**Mean nearest-neighbour distance, formation energy and density in a set of crystals that contain nickel**

Here I have collected mean nearest-neighbour distance, formation energy and density for 8 crystals that contain nickel. All values were calculated with PET-OMat-S, using UPET.

```
crystal      structure  mean nearest-neighbour distance (Å)  formation energy (eV/atom)  density (g/cm³)
CoNiPt2           R-3m                                2.639                     -0.0563           15.600
Co2Ni3Pt3         Pmmm                                2.574                     -0.0722           14.286
Ni2CuPt           P3m1                                2.512                      0.0235           12.424
NiCuRu2           R-3m                                2.583                      0.2308           10.554
ZnNi4Pb          P-6m2                                2.449                      0.1121           10.409
La2Ni5Cu5         Amm2                                2.546                     -0.2591            8.284
Al2NiCu2Ag3       Amm2                                2.627                     -0.0804            8.001
Al3Ni            P-6m2                                2.556                     -0.1966            4.019
```

CoNiPt2 has the largest mean nearest-neighbour distance here, at 2.639 Å, and ZnNi4Pb the smallest, at 2.449 Å. Density and mean nearest-neighbour distance do not appear to be connected in any clear way here.